# Table of distance to the site's neighbours, substitution energy, maximum gap near the Fermi level and change in volume per atom for yttrium-doped crystals that contain oxygen

Here you find 6 yttrium-doped crystals that contain oxygen with their distance to the site's neighbours, substitution energy, maximum gap near the Fermi level and change in volume per atom, each calculated with PBE in Quantum ESPRESSO 7.5.

```
crystal	crystal structure	defect	mean distance to neighbours (Å)	substitution energy (eV)	max. gap near the Fermi level (eV)	change in volume (%)
SrTiO3	P4/mmm	Y-doped, +1% biaxial strain in the (001) plane, cell of 30 atoms	2.730	-0.24	2.064	-1.21
Ca2WMoO8	I-4	Y-doped, cell of 24 atoms	2.395	-0.11	3.400	-2.17
ZrHfO4	P2_1	Y-doped, cell of 24 atoms	2.289	2.26	3.986	2.21
Zr3HfO8	Amm2	Y-doped, cell of 24 atoms	2.283	2.06	4.231	2.00
ZrO2	P4_2/nmc	Y-doped, cell of 24 atoms	2.281	2.10	4.061	1.98
ZrTiO4	I-4m2	Y-doped, cell of 30 atoms	2.229	2.30	2.336	2.08
```

Y-doped SrTiO3 has the largest distance to the site's neighbours in the table, 2.730 Å, and Y-doped ZrTiO4 has the smallest, 2.229 Å. You can see a tendency for the distance to the site's neighbours to be smaller where the substitution energy is higher. Y-doped ZrHfO4 and Y-doped Zr3HfO8 go against the tendency. The substitution energy of Y-doped ZrHfO4 is higher (2.26 eV, compared with 2.06 eV), and still its distance to the site's neighbours is larger: 2.289 Å compared with 2.283 Å. All defects are neutral, and their energies refer to atoms exchanged with the pure elements.